## Calculated shear modulus and mean nearest-neighbour distance for a set of crystals that contain tungsten

The table lists the shear modulus and mean nearest-neighbour distance of 8 crystals that contain tungsten, calculated at the PBEsol level with the unnamed plane-wave code.

| crystal | structure | shear modulus (GPa) | mean nearest-neighbour distance (Å) |
|---|---|---|---|
| TiAlCuW | F-43m | 42 | 2.6559 |
| TaCuW2 | F-43m | 59 | 2.7072 |
| TaVW2 | P4/mmm | 83 | 2.7158 |
| RuW | Pmma | 102 | 2.6734 |
| CoW | Pmma | 109 | 2.5704 |
| Li2WGeO6 | P4/m | 113 | 1.9757 |
| TiAl2W3C2 | P-6m2 | 117 | 2.2705 |
| AlRh2W | P4/mmm | 149 | 2.6038 |

Crystals with a larger mean nearest-neighbour distance tend to have a lower shear modulus. A counterexample is given by TaVW2 and TiAlCuW. With a mean nearest-neighbour distance of 2.7158 Å, TaVW2 exceeds TiAlCuW (2.6559 Å) in this respect, but its shear modulus, 83 GPa, is higher than the 42 GPa found for TiAlCuW. A comparable exception arises for AlRh2W and Li2WGeO6. The larger mean nearest-neighbour distance belongs to AlRh2W (2.6038 Å, compared with 1.9757 Å for Li2WGeO6), but the shear modulus of AlRh2W, 149 GPa, is higher than that of Li2WGeO6, 113 GPa. A similar mean nearest-neighbour distance does not imply a similar shear modulus, as the case of TiAlCuW (2.6559 Å, 42 GPa) and RuW (2.6734 Å, 102 GPa) shows. Of all entries, TaVW2 shows the largest mean nearest-neighbour distance, 2.7158 Å, whereas the mean nearest-neighbour distance of Li2WGeO6, 1.9757 Å, is the smallest.